# Table of ionisation energy and minimum direct gap for films that contain arsenic

The following table holds calculated values. It gives the ionisation energy and minimum direct gap for 16 films that contain arsenic. The calculations used PBE in Quantum ESPRESSO.

```
crystal,crystal structure,film,ionisation energy (eV),minimum direct gap (eV)
In2BiAs(110),–,"10 Å, As at the surface",4.574,0.16
In5Sb4As(100),I-4m2,9.3 Å,4.604,0.58
GaInSbAs(11-20),R3m,6.6 Å,4.775,0.48
In5Sb2As3(100),Imm2,6.8 Å,4.777,0.65
Y4CdAs4S(11-20),R3m,4.5 Å,4.873,0.90
GaIn4Sb3As2(11-20),R3m,4.5 Å,4.954,1.44
GaIn2As2P(100),I-4m2,6.3 Å,4.960,0.83
In5As2P3(100),I-4m2,6.4 Å,5.009,0.94
Al3Sb2As(11-20),P3m1,6.4 Å,5.044,0.24
Al3Ga2SbAs4(11-20),R3m,6.2 Å,5.100,0.27
AlGa2As2P(010),Imm2,18.0 Å,5.128,1.33
AlIn4As2P3(11-20),R3m,6.3 Å,5.190,0.84
In2AsP(110),I-42d,4.3 Å,5.247,1.67
AlAs(11-20),wurtzite,8.1 Å,5.522,1.74
Al3B2As3P2(11-20),R3m,3.7 Å,5.531,1.61
Al2Ga3AsP4(11-20),R3m,3.9 Å,5.695,2.08
```

Crystals with a larger minimum direct gap mostly have a higher ionisation energy as well. Y4CdAs4S(11-20) and Al3Ga2SbAs4(11-20) form an exception. Y4CdAs4S(11-20) has the larger minimum direct gap of the two, with 0.90 eV against 0.27 eV. Its ionisation energy, however, is lower, with 4.873 eV against 5.100 eV. In5Sb2As3(100) and Al3Sb2As(11-20) form another exception. In5Sb2As3(100) has the larger minimum direct gap, at 0.65 eV against 0.24 eV. Yet its ionisation energy is lower, at 4.777 eV against 5.044 eV. The mean ionisation energy is 5.316 eV for the 7 crystals that contain aluminium. It is 4.864 eV for all other crystals. Al2Ga3AsP4(11-20) has the highest ionisation energy in the table, at 5.695 eV. In2BiAs(110) has the lowest, at 4.574 eV.